## Point defects in crystals that contain tin, calculated density of states near the Fermi level, distance to the site's neighbours and change in volume per atom

Calculated values of density of states near the Fermi level, distance to the site's neighbours and change in volume per atom are given below for 16 point defects in crystals that contain tin. All calculations used HSE06 and were run in the unnamed plane-wave code.

| crystal | crystal structure | defect | DOS within 0.4 eV of the Fermi level (states/eV per atom) | mean distance to neighbours (Å) | change in volume (%) |
|---|---|---|---|---|---|
| Cu3Sn | P6_3/mmc | 8.33% Mn | 0.2 | 2.77 | 2.238 |
| Au5Sn | R32 | Lu-doped, cell of 24 atoms | 0.3 | 3.01 | 1.865 |
| CoSn2 | I4/mcm | Rh-doped, cell of 24 atoms | 0.3 | 2.75 | 1.308 |
| Sn5Se7 | C2/m | 6.67% Bi | 0.2 | 2.75 | 0.943 |
| Ti2Sn | P6_3/mmc | Hf-doped, cell of 36 atoms | 0.4 | 3.05 | 0.769 |
| CuPd2Sn | P4/mmm | 12.5% Pb | 0.3 | 2.84 | 0.769 |
| AuSn | NiAs type | 12.5% Ga | 0.3 | 2.87 | 0.473 |
| V3Sn | Pm-3n | 4.17% Mo | 0.8 | 2.87 | 0.443 |
| NiCuPd4Sn2 | Pmmm | 6.25% Pt | 0.3 | 2.78 | 0.019 |
| IrSn2 | fluorite | Sb-doped, cell of 24 atoms | 0.3 | 2.72 | 0.006 |
| Nb3Sn | Pm-3n | Ga-doped, cell of 32 atoms | 0.9 | 2.86 | -0.951 |
| Ti5Sn3 | P6_3/mcm | Ge-doped, cell of 32 atoms | 0.5 | 2.82 | -1.214 |
| PtSn2 | fluorite | Al-doped, cell of 24 atoms | 0.3 | 2.70 | -1.946 |
| Ba5Ga5Sn | P-6m2 | Y-doped, cell of 33 atoms | 0.3 | 3.47 | -2.268 |
| Sn | diamond | Ni-doped, cell of 32 atoms | 0.2 | 2.48 | -2.448 |
| Pt2Sn3 | P6_3/mmc | 16.7% Ga | 0.2 | 2.97 | -3.284 |

Of the crystals listed, Cu3Sn with 8.33% Mn has the largest change in volume per atom (2.238 %) and Pt2Sn3 with 16.7% Ga the smallest (-3.284 %). No clear trend links distance to the site's neighbours with change in volume per atom across these crystals. Splitting the table, the 3 crystals that contain copper give a mean change in volume per atom of 1.009 % and the others -0.485 %.